## Computed band gap and volume per atom of crystals of space group P6_3/m

For this part of the report, 9 crystals of space group P6_3/m were calculated with r2SCAN in VASP, and their band gap and volume per atom are given in the table.

```
crystal   band gap (eV)  volume per atom (Å³)
LaI3                2.6                41.084
Sn3Sb4              0.0                39.974
InBr3               2.4                36.028
Si3Sb4              0.0                32.433
Ge3As4              0.0                26.955
LaCl3               4.4                26.847
Si3As4              0.0                24.774
Hf3Ru2              0.0                19.509
Ge3Bi2O9            3.6                14.993
```

The volume per atom ranged from 14.993 Å³ for Ge3Bi2O9 to 41.084 Å³ for LaI3. Within this set of crystals, band gap and volume per atom showed no clear connection.